Computed net spin moments per atom for a set of crystals that contain manganese

Calculations with PBEsol in Quantum ESPRESSO supply the net spin moments per atom of the 11 crystals that contain manganese shown below. The values of mean atomic mass are taken from the formula of each crystal and were not calculated.

```
crystal     structure  net moment per atom (μB)  mean atomic mass (u)
Mn3TeO6            R3                     0.502                 38.84
Mn3WO6             R3                     0.500                 44.46
MnFeNi5Pt        Amm2                     1.227                 74.92
KLiMn3O6           C2                     0.454                 27.90
Li2MnF6          Cmmm                     0.333                 20.31
MnAlPt       P6_3/mmc                     1.107                 92.33
MnCdSe2          P3m1                     1.250                 81.32
MnAl        CsCl type                     0.930                 40.96
Li2Mn3CuO8        R3m                     0.571                 26.45
MnAgGe         I4/mmm                     1.034                 78.48
MnCrF4           Cmmm                     0.167                 30.49
```

Crystals with a higher mean atomic mass tend, on the whole, to have a larger net spin moment per atom as well. Compare Mn3WO6 and Li2Mn3CuO8: the mean atomic mass is higher for Mn3WO6 (44.46 u against 26.45 u), whereas the net spin moment per atom of Mn3WO6 is smaller (0.500 μB against 0.571 μB). This does not follow the tendency.